**Results for films with (0001) faces that contain ruthenium: work function, surface energy and mean nearest-neighbour distance**

For 6 films with (0001) faces that contain ruthenium I calculated the work function, surface energy and mean nearest-neighbour distance with PBEsol, using VASP. The results are in the table.

| crystal | crystal structure | film | work function (eV) | surface energy (J/m²) | mean nearest-neighbour distance (Å) |
|---|---|---|---|---|---|
| TaNb2Ru9(0001) | P-3m1 | 20.0 Å | 4.79 | 2.589 | 2.6679 |
| Co2Ru(0001) | CdI2 type | 18.3 Å | 5.05 | 2.697 | 2.4706 |
| Ru3W(0001) | P6_3/mmc | 8.6 Å | 4.84 | 2.816 | 2.5541 |
| Ru3Mo(0001) | P6_3/mmc | 6.5 Å | 4.96 | 2.853 | 2.5882 |
| Ru(0001) | hcp | 4.2 Å | 5.15 | 2.935 | 2.5123 |
| Ru3Re(0001) | P6_3/mmc | 8.6 Å | 5.09 | 3.151 | 2.5494 |

Crystals with a higher surface energy mostly had a larger work function as well. This did not hold for Ru3W(0001) compared with Co2Ru(0001). With a higher surface energy of 2.816 J/m² against 2.697 J/m², Ru3W(0001) still had a smaller work function, 4.84 eV against 5.05 eV.